Crystals of the ReO3 type: lattice parameters a

The table lists the lattice parameters a of 9 crystals of the ReO3 type, calculated with PBEsol in VASP. The mean atomic mass is included for reference. It is derived from the formula rather than from the calculations.

```
crystal   a (Å)  mean atomic mass (u)
TaF3     4.0766                  59.5
ZrO3     4.1301                  34.8
AlCu3    4.5514                  54.4
WS3      4.6412                  70.0
CuAu3    4.7269                 163.6
PdGe3    4.8414                  81.1
WSe3     4.8918                 105.2
InSb3    5.6172                 120.0
In3Bi    6.0526                 138.4
```

Among these crystals, In3Bi has the largest lattice parameter a (6.0526 Å) and TaF3 the smallest lattice parameter a (4.0766 Å). A larger lattice parameter a is, for most entries, accompanied by a higher mean atomic mass. This does not apply to every pair. WSe3 has a larger lattice parameter a than CuAu3 (4.8918 Å and 4.7269 Å) and nevertheless a lower mean atomic mass (105.2 u and 163.6 u).